The table below lists the lattice parameter b, density and lattice parameter a of 8 crystals of space group Cmmm that contain hydrogen, which I calculated with PBEsol in VASP. The mean atomic mass in the table is not a calculated result. It follows directly from the chemical formula.

| crystal | mean atomic mass (u) | b (Å) | density (g/cm³) | a (Å) |
|---|---|---|---|---|
| Cd2NiH4 | 41 | 6.88 | 6.9 | 5.909 |
| ZrCoH2 | 38 | 7.41 | 7.5 | 6.373 |
| ZrFeH2 | 37 | 7.29 | 7.2 | 6.352 |
| ZnCdH2F2 | 36 | 7.31 | 5.2 | 5.990 |
| Mg3CdH8 | 16 | 6.47 | 2.6 | 6.385 |
| Mg2NiH4 | 16 | 6.34 | 2.9 | 6.121 |
| RbKAl2H8 | 16 | 7.13 | 2.2 | 7.103 |
| NaMnH4 | 14 | 6.77 | 2.3 | 6.468 |

No crystal in the table exceeds RbKAl2H8 in lattice parameter a (7.103 Å), and none falls below Cd2NiH4 (5.909 Å). The data show an inverse link between mean atomic mass and lattice parameter a, although some crystals may not follow it. One exception is ZrCoH2: its mean atomic mass is higher than that of ZnCdH2F2 (38 u against 36 u), yet its lattice parameter a is larger (6.373 Å against 5.990 Å).